Calculated density of states near the Fermi level and defect formation energy of point defects in crystals that contain tantalum

The following table gives the calculated density of states near the Fermi level and defect formation energy of 13 point defects in crystals that contain tantalum. The calculations were carried out with r2SCAN in VASP.

| crystal | crystal structure | defect | DOS within 0.4 eV of the Fermi level (states/eV per atom) | defect formation energy (eV) |
|---|---|---|---|---|
| Ba2NaTa3O9 | P-3m1 | Ta interstitial, cell of 31 atoms | 0.22 | 6.9 |
| Ta2VB6 | R-3m | B interstitial, cell of 37 atoms | 0.36 | 5.8 |
| TaWSi4 | C2/m | W vacancy, cell of 35 atoms | 0.28 | 4.1 |
| TaW3Si8 | P4/mmm | C interstitial, cell of 25 atoms | 0.24 | 4.0 |
| Ta3CN2 | Pmm2 | C-on-N antisite (site 3 of 3), cell of 24 atoms | 0.25 | 2.4 |
| TiTaAl4 | Amm2 | Al vacancy (site 1 of 4), cell of 35 atoms | 0.40 | 1.7 |
| TaW2MoSi8 | P2/m | B interstitial, cell of 25 atoms | 0.16 | 1.5 |
| Ta3B4 | Immm | Ta vacancy (7-fold site), cell of 34 atoms | 0.19 | 1.2 |
| TaN | WC type | H interstitial, cell of 37 atoms | 0.07 | 1.1 |
| TiTa2NbC4 | R3m | Nb-on-Ta antisite (site 1 of 2), cell of 32 atoms | 0.31 | 0.1 |
| TaNbVC3 | P3m1 | Ta-on-Nb antisite, cell of 24 atoms | 0.38 | -0.1 |
| TaW2N3 | R32 | Ta vacancy, cell of 23 atoms | 0.30 | -0.5 |
| Ta6CN2 | P312 | O interstitial, cell of 28 atoms | 0.33 | -1.6 |

The density of states near the Fermi level ranges from 0.07 states/eV per atom for the H interstitial in TaN to 0.40 states/eV per atom for the Al vacancy in TiTaAl4. For these crystals, knowledge of the defect formation energy gives no clear indication of the density of states near the Fermi level.